## Calculated values of mean nearest-neighbour distance, work function and net spin moment per atom across single layers

This data set lists the mean nearest-neighbour distance, work function and net spin moment per atom of 10 single layers, all calculated with r2SCAN in the unnamed plane-wave code.

| crystal | mean nearest-neighbour distance (Å) | work function (eV) | net moment per atom (μB) |
|---|---|---|---|
| CoPd5I2 | 2.71 | 4.68 | 0.463 |
| VWTe4 | 2.72 | 5.09 | 0.166 |
| CoPd5Br2 | 2.68 | 5.42 | 0.561 |
| VWSe4 | 2.51 | 5.55 | 0.159 |
| RuBr3 | 2.50 | 5.72 | 0.250 |
| GaNiS2Br2 | 2.37 | 5.78 | 0.038 |
| CoPd5Cl2 | 2.61 | 5.89 | 0.590 |
| Ga2Ni2S4BrCl3 | 2.32 | 5.90 | 0.029 |
| HfVS4 | 2.43 | 6.24 | 0.167 |
| NiCuO4 | 1.85 | 8.01 | 0.167 |

The mean nearest-neighbour distances and work functions in the table broadly move in opposite directions, so that a crystal with a larger mean nearest-neighbour distance usually has a smaller work function. Set against RuBr3, CoPd5Cl2 breaks the pattern: with 2.61 Å its mean nearest-neighbour distance is larger than the 2.50 Å of RuBr3, but with 5.89 eV its work function is larger than the 5.72 eV of RuBr3. Of all entries, NiCuO4 has the largest work function, at 8.01 eV, while CoPd5I2 has the smallest work function, at 4.68 eV.